## Formation energy and mean nearest-neighbour distance across crystals that contain silicon

What follows are the calculated formation energy and mean nearest-neighbour distance of 7 crystals that contain silicon. The method was PBE, and the program was GPAW 26.7.0. The calculations did not produce the mean atomic mass. It follows from the formula of each crystal.

| crystal | formation energy (eV/atom) | mean atomic mass (u) | mean nearest-neighbour distance (Å) |
|---|---|---|---|
| NbVSiC (R3m) | −0.43 | 46.0 | 2.2268 |
| Ni2SiGe (Pm) | −0.32 | 54.5 | 2.3665 |
| SiSn3 (P-4m2) | 0.11 | 96.1 | 2.7111 |
| SiO2 (P4_12_12) | −2.69 | 20.0 | 1.6356 |
| Si6Ge9Sn (P3m1) | 0.06 | 58.8 | 2.4500 |
| Hf3NbSi8 (C222) | −0.52 | 71.1 | 2.6130 |
| VNiIr2Si4 (P4/mmm) | −0.32 | 75.8 | 2.5258 |

As a rule, the mean atomic mass is higher where the mean nearest-neighbour distance is larger. Hf3NbSi8 and VNiIr2Si4 break the pattern. The mean nearest-neighbour distance of Hf3NbSi8, 2.6130 Å, is larger than the 2.5258 Å of VNiIr2Si4. Even so, its mean atomic mass is lower: 71.1 u against 75.8 u.